Films with (001) faces: work function and mean nearest-neighbour distance

This table lists the work function and mean nearest-neighbour distance of 8 films with (001) faces. The values were calculated with PBE in VASP.

```json
[
  {"crystal": "In(001)", "crystal structure": "fcc", "film": "21.6 Å", "work function (eV)": 3.95, "mean nearest-neighbour distance (Å)": 3.3576},
  {"crystal": "ScSb(001)", "crystal structure": "–", "film": "12 Å, Sc at the surface", "work function (eV)": 4.31, "mean nearest-neighbour distance (Å)": 2.9040},
  {"crystal": "SrSi(001)", "crystal structure": "Cmcm", "film": "10.1 Å", "work function (eV)": 2.90, "mean nearest-neighbour distance (Å)": 2.8327},
  {"crystal": "Al3Ag2(001)", "crystal structure": "–", "film": "10 Å, Al at the surface", "work function (eV)": 4.15, "mean nearest-neighbour distance (Å)": 2.6766},
  {"crystal": "CoRu(001)", "crystal structure": "P2/m", "film": "12.7 Å", "work function (eV)": 4.95, "mean nearest-neighbour distance (Å)": 2.5178},
  {"crystal": "Al4Ni(001)", "crystal structure": "I4/m", "film": "7.7 Å", "work function (eV)": 4.15, "mean nearest-neighbour distance (Å)": 2.4696},
  {"crystal": "NiRuSiGe(001)", "crystal structure": "P2_1", "film": "14.3 Å", "work function (eV)": 4.65, "mean nearest-neighbour distance (Å)": 2.3862},
  {"crystal": "CoNiAs2(001)", "crystal structure": "Pnnm", "film": "9.1 Å", "work function (eV)": 4.97, "mean nearest-neighbour distance (Å)": 2.3370}
]
```

The table spans values of the work function from 2.90 eV to 4.97 eV. The top value is found for CoNiAs2(001). The bottom value is found for SrSi(001). Most crystals with a larger mean nearest-neighbour distance show a smaller work function. This does not have to hold for every pair. The trend does not hold for ScSb(001) and Al3Ag2(001). ScSb(001) has a mean nearest-neighbour distance of 2.9040 Å, while Al3Ag2(001) has 2.6766 Å. However, ScSb(001) has a work function of 4.31 eV, which is larger than the 4.15 eV of Al3Ag2(001).